This section collects volume per atom, band gap and density for 11 crystals that contain sodium. All values are my own rev-vdW-DF2 results from Quantum ESPRESSO.

| crystal | structure | volume per atom (Å³) | band gap (eV) | density (g/cm³) |
|---|---|---|---|---|
| Na4SrTe2F2 | P4/mmm | 31.8 | 0.49 | 2.7 |
| NaMg2As2 | R-3m | 23.4 | 0.00 | 3.1 |
| NaI | rock salt | 33.6 | 3.61 | 3.7 |
| NaPO3 | R3m | 14.5 | 2.73 | 2.3 |
| NaF | rock salt | 12.7 | 6.11 | 2.7 |
| NaSn2As2 | R-3m | 26.0 | 0.00 | 5.2 |
| NaAl2As2 | R-3m | 22.4 | 0.00 | 3.4 |
| NaC12 | P6/mmm | 9.5 | 0.00 | 2.3 |
| NaLaTi2O6 | I-42m | 11.6 | 2.09 | 5.1 |
| NaAgCl2 | P4/mmm | 21.6 | 1.27 | 3.9 |
| Na2S | rutile | 27.6 | 1.78 | 1.6 |

I find a mean band gap of 0.00 eV for the 3 crystals that contain arsenic and of 2.26 eV for the remainder. In this set, knowing the band gap of a crystal tells little about its density.